Here we collect 9 crystals that contain palladium. For each one the table gives the Fermi velocity and formation energy, calculated with PBEsol using CP2K.

```
crystal                mean Fermi velocity (×10⁵ m/s)  formation energy (eV/atom)
CuPd3 (I4/mmm)                                    2.5                       −0.06
AuHgPd2 (Heusler)                                 7.9                       −0.17
PdS (NiAs type)                                   3.8                       −0.27
TaPd (P4/nmm)                                     4.7                       −0.38
MgPdBi (half-Heusler)                             8.7                       −0.43
LiMgAuPd (F-43m)                                  8.6                       −0.50
AlPd3 (Cu3Au type)                                3.5                       −0.64
TiAlPd2 (Heusler)                                 3.0                       −0.77
LuInPd2 (Heusler)                                 7.4                       −0.87
```

The highest formation energy in the table belongs to CuPd3 (−0.06 eV/atom). The lowest formation energy belongs to LuInPd2 (−0.87 eV/atom). We do not see any clear link between formation energy and Fermi velocity for these crystals.